**Films that contain sulfur, calculated band gap and ionisation energy**

Calculations with PBEsol in VASP gave band gap and ionisation energy for 7 films that contain sulfur, as tabulated below. Before the calculations, each structure was relaxed with PBE.

| crystal | crystal structure | film | band gap (eV) | ionisation energy (eV) |
|---|---|---|---|---|
| Cd3Te2S(100) | I-4m2 | 9.1 Å | 1.11 | 5.39 |
| CdS(11-20) | wurtzite | 12.6 Å | 1.54 | 6.08 |
| AgGaS2(110) | I-42d | 8.2 Å | 1.56 | 5.99 |
| ZnBe3TeSe2S(010) | Cm | 15.2 Å | 1.64 | 5.75 |
| GaInS3(010) | Cm | 5.8 Å | 1.88 | 6.24 |
| ZnCdSeS(11-20) | P3m1 | 4.1 Å | 2.50 | 6.15 |
| ZnSO4(100) | I-4 | 5.0 Å | 4.24 | 8.25 |

Crystals with a larger band gap mostly have a higher ionisation energy as well. ZnBe3TeSe2S(010) and CdS(11-20) do not fit this pattern. Band gap is larger for ZnBe3TeSe2S(010) (1.64 eV against 1.54 eV), while its ionisation energy is lower (5.75 eV against 6.08 eV). Averaged over the 3 crystals that contain zinc, band gap is 2.79 eV. Over the other crystals it is 1.52 eV.